## Calculated maximum shift of a host atom and outward shift of the neighbours of point defects in crystals that contain germanium

For 14 point defects in crystals that contain germanium, the maximum shift of a host atom and outward shift of the neighbours were calculated with GFN1-xTB, using tblite, and are summarised in the table.

```
crystal,crystal structure,defect,max. shift of a host atom (Å),mean outward shift of neighbours (Å)
Ge4Sn,C2/m,"Sn-on-Ge antisite (site 2 of 4), cell of 30 atoms",0.156,0.15
Si6Ge5Sn,P3m1,"Ge-on-Si antisite (site 2 of 6), cell of 36 atoms",0.056,0.05
Si5Ge7,Cm,"Ge vacancy (site 7 of 7), cell of 23 atoms",0.145,-0.04
Si2Ge5Sn,P3m1,"Ge vacancy (next to 4 Si), cell of 31 atoms",2.276,-0.64
SiGe,C2/m,"Si-on-Ge antisite, −1% biaxial strain in the (11-20) plane, cell of 36 atoms",0.056,-0.04
SiGe2Sn,Cm,"Sn-on-Ge antisite (site 2 of 4), cell of 32 atoms",0.172,0.16
Si4GeSn3,P2,"Ge vacancy, cell of 31 atoms",1.046,-0.53
Si3Ge4Sn,P-43m,"Sn-on-Si antisite, cell of 32 atoms",0.179,0.18
Ge5Sn3,P3m1,"Sn-on-Ge antisite (site 4 of 5), cell of 32 atoms",0.149,0.13
Si3Ge3Sn2,Pm,"Sn-on-Si antisite (next to 1 Ge and 3 Sn), cell of 32 atoms",0.290,0.20
Si5GeSn2,Pmm2,"Ge-on-Si antisite (next to 1 Ge, 2 Si and 1 Sn), cell of 32 atoms",0.057,0.05
Si3Ge2,R3m,"Si vacancy (site 6 of 6), cell of 39 atoms",0.205,-0.12
SiGe5,Imm2,"Ge vacancy (next to 4 Ge), +1% biaxial strain in the (001) plane, cell of 29 atoms",0.195,-0.15
Ge7Sn,P3m1,"Sn-on-Ge antisite (site 3 of 7), cell of 32 atoms",0.175,0.13
```

Values of the outward shift of the neighbours range from -0.64 Å for the Ge vacancy in Si2Ge5Sn to 0.20 Å for the Sn-on-Si antisite in Si3Ge3Sn2. Within this set, the maximum shift of a host atom cannot be inferred from the outward shift of the neighbours, as no clear relation between them is seen.